# Elastic constant C11 and maximum zone-centre phonon frequency without LO shift of crystals that contain selenium

Table lists 13 crystals that contain selenium with elastic constant C11 and maximum zone-centre phonon frequency without LO shift, calculated with PET-MAD-S 1.6 in UPET 0.3.1.

| crystal | C11 (GPa) | max. phonon at Γ, no LO shift (cm⁻¹) |
|---|---|---|
| Li2GePbSe4 (I-4) | 36.57 | 327.9 |
| Mg2Cd2HgSe5 (R3m) | 72.21 | 313.3 |
| MgCuSe2 (P-6m2) | 80.54 | 306.5 |
| TiZnCu2Se4 (I-42m) | 82.53 | 306.3 |
| V2Se5 (I4/mmm) | 76.47 | 291.3 |
| Mg3Cd4Te6Se (R3m) | 58.24 | 286.8 |
| GaAuSe2 (P3m1) | 29.54 | 240.4 |
| Hg5Se4S (R3m) | 69.17 | 239.4 |
| In4GeSb2Se (I-42m) | 60.26 | 221.6 |
| ZnPbSe2 (P3m1) | 60.46 | 208.8 |
| HgPbSeS (R3m) | 68.42 | 193.2 |
| NaSbTeSe (R3m) | 62.07 | 174.5 |
| Cd6Te5Se (P-3m1) | 84.38 | 132.1 |

The highest elastic constant C11 belongs to Cd6Te5Se (84.38 GPa) and the lowest to GaAuSe2 (29.54 GPa). Elastic constant C11 versus maximum zone-centre phonon frequency without LO shift: no discernible pattern. The maximum zone-centre phonon frequency without LO shift of GaAuSe2 (240.4 cm⁻¹) is close to that of Hg5Se4S (239.4 cm⁻¹), but their elastic constant C11 values are 29.54 GPa and 69.17 GPa.